The entries of the following table give the elastic constant C44, elastic constant C11, shear modulus and density of 11 crystals that contain oxygen, as computed with PET-OMAD-S in UPET 0.3.1.

```
crystal,structure,C44 (GPa),C11 (GPa),shear modulus (GPa),density (g/cm³)
BeO,P4_2/mnm,121,300.2,115.5,2.905
SrMoO4,I4_1/a,33,115.9,32.3,4.772
AlInO3,P6_3/mmc,112,296.8,90.6,5.764
Zn2GePbO6,R3,59,296.1,67.2,7.664
MgSnB2O6,R-3,68,334.9,87.3,4.497
Ca4Sb2O,I4/mmm,28,102.0,33.9,4.021
BeO,zinc blende,194,329.1,142.2,3.022
OsO2,rutile,91,307.9,83.1,11.699
Li7SbO6,R3,69,166.1,60.3,3.414
Ba2CaWO6,I4/m,34,193.7,52.0,6.750
K2TaSbO6,Fm-3m,94,379.6,114.8,6.279
```

Sorting the crystals by shear modulus reveals a general tendency for the elastic constant C44 to be higher where the shear modulus is higher. The trend does not hold for every pair. For Zn2GePbO6 the shear modulus is 67.2 GPa, higher than the 60.3 GPa of Li7SbO6, but the elastic constant C44 of Zn2GePbO6 is 59 GPa, which is lower than the 69 GPa found for Li7SbO6.